The values in the table are not measured but calculated: electron affinity, minimum direct gap and ionisation energy for 14 films that contain tin, obtained with PBE in CP2K 2026.2. These calculations start from structures that had already been relaxed with PBEsol.

| crystal | crystal structure | film | electron affinity (eV) | minimum direct gap (eV) | ionisation energy (eV) |
|---|---|---|---|---|---|
| Sn4PbSe5(110) | I4/mmm | 9.0 Å | 3.818 | 0.25 | 4.04 |
| MgSnS2(001) | – | 10 Å, Sn at the surface | 3.595 | 0.69 | 4.29 |
| SnPb4Se5(100) | I4/mmm | 8.6 Å | 3.708 | 0.85 | 4.50 |
| SiGeSn(100) | Ima2 | 8.2 Å, H-capped | 3.560 | 0.96 | 4.52 |
| SiGe2Sn(100) | Pmn2_1 | 8.2 Å, H-capped | 3.436 | 1.13 | 4.56 |
| Mg2SnS3(010) | Immm | 8.2 Å | 3.450 | 1.27 | 4.58 |
| Ge4SnTe4Se(11-20) | R3m | 8.4 Å | 3.978 | 0.74 | 4.61 |
| Sn2Pb3Te4Se(100) | I4mm | 4.5 Å | 3.641 | 1.03 | 4.62 |
| Sn2TeSe(11-20) | R-3m | 4.3 Å | 3.665 | 1.11 | 4.68 |
| Si2Ge2SnC(100) | Imm2 | 3.6 Å | 3.949 | 0.87 | 4.75 |
| Sr2HfSnO6(100) | I4/m | 11.4 Å | 3.492 | 2.66 | 6.14 |
| Mg2SnO4(010) | Pbam | 9.8 Å | 3.829 | 3.03 | 6.80 |
| HfSnO4(010) | Cmmm | 13.6 Å | 5.873 | 1.75 | 7.53 |
| TiSnO4(100) | I-4m2 | 3.8 Å | 4.931 | 3.30 | 7.77 |

As a rule, the minimum direct gap and the ionisation energy rise together here, although the rule need not hold for every pair. A case that runs against it is SiGe2Sn(100), whose minimum direct gap of 1.13 eV exceeds the 0.87 eV of Si2Ge2SnC(100), while its ionisation energy of 4.56 eV is lower than the value for Si2Ge2SnC(100), 4.75 eV. Splitting the table helps: the 4 crystals that contain oxygen average 2.69 eV in minimum direct gap, while the others average 0.89 eV.